# Table of crystals that contain hafnium with density, Poisson's ratio and mean nearest-neighbour distance

Below are density, Poisson's ratio and mean nearest-neighbour distance for 10 crystals that contain hafnium. All numbers come from our own MACE-MPA-0 calculations in MACE.

```
crystal        structure  density (g/cm³)  Poisson's ratio  mean nearest-neighbour distance (Å)
Hf4Si2GeSnO16      P-4m2            7.093             0.34                                 1.81
Hf2SiSnO8            P-1            8.361             0.32                                 1.90
HfTiV2N4            P2/m            8.269             0.30                                 2.10
HfNbPb2O6           I4mm            8.982             0.36                                 2.12
BaSrHfTiO6           I-4            6.698             0.25                                 2.17
Hf3Ti2Nb2C7         Imm2            9.211             0.22                                 2.24
ZrHf3C3O            Pmmm           11.305             0.24                                 2.29
HfNb3Si3Ge            Pm            7.936             0.30                                 2.54
Hf4CoIr3Sb4        P-43m           12.394             0.31                                 2.67
HfPt           CsCl type           16.741             0.41                                 2.89
```

The density does not follow the Poisson's ratio in any clear way here. The 3 crystals that contain titanium have a mean Poisson's ratio of 0.26. The others average 0.33.